The band gap and ionisation energy shown here for 17 single layers come from MS2 calculations run in GPAW.

```
crystal  band gap (eV)  ionisation energy (eV)
GaGeTe             1.3                    5.17
MoTe2              1.2                    5.01
InS                2.3                    6.60
PtSe2              1.5                    5.82
MoS2               1.7                    6.12
VSe2               0.5                    5.79
GaInS2             2.4                    6.57
PtTe2              0.7                    4.79
CdI2               2.9                    6.56
MgI2               4.2                    6.73
WMoSe4             1.5                    5.36
WS2                1.9                    5.86
SnO                3.2                    5.79
GeI2               2.3                    5.99
BN                 4.9                    5.90
GeC                2.3                    4.93
WTe2               1.2                    4.84
```

Of all entries, MgI2 has the highest ionisation energy, at 6.73 eV, and PtTe2 the lowest, at 4.79 eV. Ionisation energy and band gap tend to rise together here: a larger band gap mostly comes with a higher ionisation energy.

One exception is SnO: its band gap is larger than that of MoS2 (3.2 eV against 1.7 eV), yet its ionisation energy is lower (5.79 eV against 6.12 eV). A further exception is BN: its band gap of 4.9 eV is larger than the 2.3 eV of InS, yet its ionisation energy, 5.90 eV, is lower than that of InS (6.60 eV). Of the crystals in the table, 4 contain tellurium. Their mean ionisation energy is 4.95 eV, while the remaining ones average 6.00 eV.